I ran PET-OMat-S+D3(BJ) calculations in UPET 0.3.1 for 9 sheets that contain arsenic, and the table collects the resulting energy above the bulk and mean nearest-neighbour distance.

```
crystal            form  energy above the bulk (J/m²)  mean nearest-neighbour distance (Å)
AsPS3          2 layers                         0.347                                2.166
GaAsP2         2 layers                         0.863                                2.342
GeAsSe         2 layers                         0.331                                2.415
Sn2AsPCl2  single layer                         0.258                                2.421
As4Se3S3       2 layers                         0.485                                2.427
SiPbAs2        3 layers                         0.256                                2.461
As4P3I3        4 layers                         0.397                                2.557
GaAsTeSe2  single layer                         0.410                                2.629
Cd2AsBr    single layer                         0.268                                2.650
```

GaAsP2 has the highest energy above the bulk here (0.863 J/m²), while SiPbAs2 sits at the other end with 0.256 J/m². Knowing the energy above the bulk of a crystal in this table does not help much in guessing its mean nearest-neighbour distance.